Table of mean nearest-neighbour distance, work function and surface energy for films with (001) faces

The following table gives calculated values of mean nearest-neighbour distance, work function and surface energy for 20 films with (001) faces. All calculations used LDA and were run in VASP 6.6.1.

| crystal | crystal structure | film | mean nearest-neighbour distance (Å) | work function (eV) | surface energy (J/m²) |
|---|---|---|---|---|---|
| VO2(001) | P4_2/mnm | 4.1 Å | 1.8009 | 4.87 | 1.9 |
| CuS(001) | Cmcm | 13.2 Å | 2.1672 | 4.00 | 0.8 |
| NbC(001) | rock salt | 17.7 Å | 2.1761 | 3.99 | 1.8 |
| HfN(001) | rock salt | 4.5 Å | 2.1814 | 3.28 | 1.9 |
| NiSi(001) | Pnma | 10.9 Å | 2.2434 | 4.63 | 2.2 |
| ScZr2C3(001) | I4/mmm | 13.8 Å | 2.2759 | 4.66 | 2.0 |
| Co2NiSi6(001) | Immm | 22.5 Å | 2.2811 | 5.16 | 2.0 |
| Ni2SiGe(001) | P2_1 | 13.7 Å | 2.2929 | 4.78 | 1.0 |
| Fe(001) | bcc | 13.8 Å | 2.3575 | 4.42 | 3.4 |
| TiSi(001) | Pnma | 7.4 Å | 2.4264 | 4.30 | 2.8 |
| PdAs2(001) | C2/c | 10.6 Å | 2.4267 | 4.99 | 1.4 |
| VNi2(001) | Immm | 11.1 Å | 2.4456 | 5.26 | 3.3 |
| AlRu(001) | P2_13 | 4.8 Å | 2.4501 | 4.56 | 2.3 |
| Cu3PdAs2(001) | P-4m2 | 17.7 Å | 2.4856 | 5.02 | 1.0 |
| Ni3CuPt2(001) | P2/m | 18.7 Å | 2.5014 | 5.75 | 2.0 |
| Ni3Sn4(001) | C2/m | 5.0 Å | 2.5057 | 4.63 | 1.1 |
| WSi2(001) | I4/mmm | 11.7 Å | 2.5469 | 4.64 | 2.9 |
| PtMo(001) | Pmma | 4.9 Å | 2.6780 | 5.45 | 2.5 |
| MgAg2(001) | Immm | 4.4 Å | 2.7995 | 4.51 | 1.4 |
| Al(001) | fcc | 8.0 Å | 2.8189 | 4.44 | 1.1 |

Reading down the surface energy column, the highest value is that of Fe(001), 3.4 J/m², and the lowest value is that of CuS(001), 0.8 J/m². Knowing the surface energy of a crystal in this table says little about its work function. For the 3 entries that contain copper, the surface energy averages 1.3 J/m². For all other entries it averages 2.1 J/m².